Here we look at 10 crystals of space group Pm-3m that contain fluorine. For each one, the table gives the lattice parameter a and minimum direct gap, calculated with PBEsol using Quantum ESPRESSO.

```
crystal,a (Å),minimum direct gap (eV)
Be3NF3,3.6476,6.5
Li3OF,3.6481,5.5
Na4H3F,4.7457,4.6
Mg3NF3,4.2177,3.7
SrCd3F8,5.4847,3.5
K3TeF,5.2135,2.5
K3SF,4.9874,2.5
K3SeF,5.0603,2.3
Cs3TeF,5.7461,2.3
Rb3TeF,5.4676,2.2
```

- As a general tendency, the minimum direct gap is smaller where the lattice parameter a is larger.
- The trend is not followed by SrCd3F8 and K3SeF. The lattice parameter a of SrCd3F8 is larger (5.4847 Å, against 5.0603 Å for K3SeF), while the minimum direct gap of SrCd3F8, at 3.5 eV, is larger than the 2.3 eV of K3SeF.
- For K3TeF 2.5 eV, Rb3TeF 2.2 eV, Cs3TeF 2.3 eV, where one element moves down its group and the rest stays the same, the minimum direct gap does not follow a single direction.